## Calculated maximum atomic spin moment and band gap for crystals of space group C2/m

The table lists maximum atomic spin moment and band gap for 7 crystals of space group C2/m. All values were calculated with r2SCAN+rVV10 in VASP 6.6.1. Each crystal structure was first relaxed with rev-vdW-DF2, then used in these calculations.

```
crystal   max. spin moment of an atom (μB)  band gap (eV)
MnBiSe3                              3.300           0.00
MnAsTe3                              3.384           0.00
MnBiTe3                              3.484           0.00
FeC2N2O2                             3.605           0.61
MnI2                                 4.454           2.19
MnCl2                                4.510           3.03
MnH2O2                               4.555           1.57
```

Look at maximum atomic spin moment and band gap side by side. A larger maximum atomic spin moment usually comes with a larger band gap. Take MnH2O2 and MnI2. MnH2O2 has the larger maximum atomic spin moment, 4.555 μB against 4.454 μB. But its band gap is smaller, 1.57 eV against 2.19 eV. By maximum atomic spin moment, MnCl2 and MnH2O2 are almost equal (4.510 μB and 4.555 μB). By band gap, they are not: 3.03 eV against 1.57 eV.